### Minimum direct gaps for a set of crystals that contain sulfur: calculated values

The table below lists the minimum direct gaps of 14 crystals that contain sulfur, calculated with mBJ in VASP. All calculations were performed on structures that had been relaxed beforehand with PBEsol. Unlike the other columns, the mean atomic mass is derived from the formula alone and was not calculated.

```
crystal	structure	minimum direct gap (eV)	mean atomic mass (u)
Hg2SeS	P3m1	0.298	128
Zn3Cd5Se7S	R3m	1.964	84
InAg3S2	Ibam	0.805	84
Ge2BiSbS5	Cm	0.465	71
TiPbSO2	P4/mmm	0.515	64
CuSbS2	R3m	1.139	62
Zn4TeS3	Cm	2.272	61
Zn5Se2S3	R3m	3.014	58
Zn2CdS3	P3m1	2.970	57
CsAgP2S6	Imm2	1.664	50
ZnS	P6_3mc	3.853	49
SiSnS4	I-4	2.977	46
K2S	Pnma	4.853	37
SrCdS2O8	Amm2	6.573	33
```

Crystals with a larger minimum direct gap tend to have a lower mean atomic mass, although the relation is not strict. Not every pair follows the trend, however. Zn3Cd5Se7S has a larger minimum direct gap than TiPbSO2, with 1.964 eV compared with 0.515 eV, but its mean atomic mass of 84 u is higher than the 64 u of TiPbSO2. For the 3 crystals that contain cadmium, the minimum direct gap averages 3.836 eV. The corresponding figure for the other crystals is 1.987 eV. At the two ends of the range in minimum direct gap are Hg2SeS, with 0.298 eV, and SrCdS2O8, with 6.573 eV.